The table below gives the density and lattice parameter a of 10 crystals of space group P3m1 that contain arsenic, as calculated with PW91 in GPAW. Unlike the other columns, the mean atomic mass requires no calculation, being fixed by the formula.

| crystal | mean atomic mass (u) | density (g/cm³) | a (Å) |
|---|---|---|---|
| ScGaAsP | 55.1 | 3.638 | 4.16 |
| AlBAs2 | 46.9 | 4.195 | 3.70 |
| GaAlAs2 | 61.6 | 4.319 | 4.05 |
| AlGa2As3 | 65.2 | 4.557 | 4.07 |
| AlGaInAs3 | 72.7 | 4.737 | 4.16 |
| Ga4As3P | 66.8 | 4.785 | 4.02 |
| GaInAsP | 72.6 | 4.803 | 4.12 |
| GaBAs2 | 57.6 | 5.113 | 3.72 |
| GaInAs2 | 83.6 | 5.211 | 4.21 |
| InBAs2 | 68.9 | 5.438 | 3.83 |

- Of the crystals in the table, InBAs2 has the highest density, at 5.438 g/cm³, and ScGaAsP the lowest, at 3.638 g/cm³.
- A tendency is apparent: the density is mostly higher in those crystals where the mean atomic mass is higher.
- The tendency does not hold for AlGaInAs3 and GaBAs2. With a mean atomic mass of 72.7 u, AlGaInAs3 lies above GaBAs2 at 57.6 u, yet the density of AlGaInAs3 is lower, with 4.737 g/cm³ against 5.113 g/cm³.
- Although its atoms are heavier, AlGaInAs3 is the less dense of the two, because they take up more room: 25.49 Å³ per atom against 18.70 Å³ for GaBAs2.
- A steady rise in the density is seen as one element moves down its group: AlBAs2 4.195 g/cm³, GaBAs2 5.113 g/cm³, InBAs2 5.438 g/cm³.